Films with (010) faces that contain oxygen: computed minimum direct gap and electron affinity

The table below covers 12 films with (010) faces that contain oxygen. Its columns give the minimum direct gap and electron affinity. None of these values was measured. They come from PBE calculations in GPAW 26.7.0.

| crystal | crystal structure | film | minimum direct gap (eV) | electron affinity (eV) |
|---|---|---|---|---|
| MgZn3O4(010) | Cm | 8.2 Å | 1.698 | 4.2 |
| Ti2N2O(010) | Cmc2_1 | 12.1 Å | 1.954 | 2.7 |
| TaNbO5(010) | P2_1/m | 7.7 Å | 2.977 | 4.0 |
| Zn2CdO3(010) | Imm2 | 5.1 Å | 1.270 | 4.8 |
| ZrWN2O2(010) | Pc | 15.3 Å | 1.703 | 4.9 |
| TaNO(010) | P2_1/c | 5.1 Å | 0.696 | 2.6 |
| ZrHfSeO3(010) | – | 10 Å, Se at the surface | 2.186 | 4.5 |
| TiO2(010) | Pnma | 5.7 Å | 3.461 | 4.4 |
| Si3GeO8(010) | Cmmm | 9.1 Å | 2.199 | 5.4 |
| Zr3HfO8(010) | Immm | 10.4 Å | 2.674 | 4.4 |
| GeSnO4(010) | P2_1/c | 7.0 Å | 1.693 | 6.3 |
| Au2O3(010) | Fdd2 | 9.7 Å | 0.259 | 6.3 |

A similar minimum direct gap does not mean a similar electron affinity. MgZn3O4(010) and GeSnO4(010) show this: 1.698 eV and 1.693 eV for the minimum direct gap, but 4.2 eV and 6.3 eV for the electron affinity. Knowing the minimum direct gap of a crystal in this table does not tell you much about its electron affinity. The 3 crystals that contain nitrogen have a mean electron affinity of 3.4 eV. For the others the mean is 4.9 eV.